### Distance to the site's neighbours and change in volume per atom across point defects in crystals that contain silicon

The table below lists the distance to the site's neighbours and change in volume per atom of 13 point defects in crystals that contain silicon. All values were calculated with PBEsol in VASP.

| crystal | crystal structure | defect | mean distance to neighbours (Å) | change in volume (%) |
|---|---|---|---|---|
| Si2GeN4 | P2_1/m | B-doped, cell of 28 atoms | 1.6135 | -2.381 |
| LaLuSi2O7 | C2 | 16.7% Al | 1.7590 | 0.959 |
| ZrHfSi2O8 | I-4m2 | 16.7% Sb | 1.9247 | 4.226 |
| TaSiC2 | P3m1 | In-doped, cell of 48 atoms | 2.2128 | 0.536 |
| Ca3SiO | Imma | 25% N | 2.3198 | 1.133 |
| SiGe | Pmna | 25% P, −3% biaxial strain in the (001) plane | 2.3530 | -1.938 |
| Fe3Co3Si2 | R3m | 12.5% As | 2.4249 | 0.819 |
| NaSi2N3 | Cmc2_1 | 16.7% Cd | 2.5882 | 1.066 |
| Si4GeSn3 | P2 | 16.7% As | 2.5976 | -2.335 |
| MoSi2 | P6_222 | 5.56% P | 2.6076 | 0.053 |
| SiSn | R3m | 4.76% Al | 2.6342 | 0.313 |
| IrSi | P2_13 | Zn-doped, cell of 32 atoms | 2.7362 | 0.845 |
| Li2Si | R-3m | 6.25% Ag | 2.9544 | 0.704 |

The change in volume per atom ranges from -2.381 % for B-doped Si2GeN4 to 4.226 % for ZrHfSi2O8 with 16.7% Sb. In this table, the change in volume per atom and the distance to the site's neighbours show no clear relation. The mean change in volume per atom is -2.218 % for the 3 crystals that contain germanium. It is 1.065 % for all other crystals in the table. The change in volume per atom hardly separates B-doped Si2GeN4 (-2.381 %) from Si4GeSn3 with 16.7% As (-2.335 %). The distance to the site's neighbours does, with 1.6135 Å against 2.5976 Å.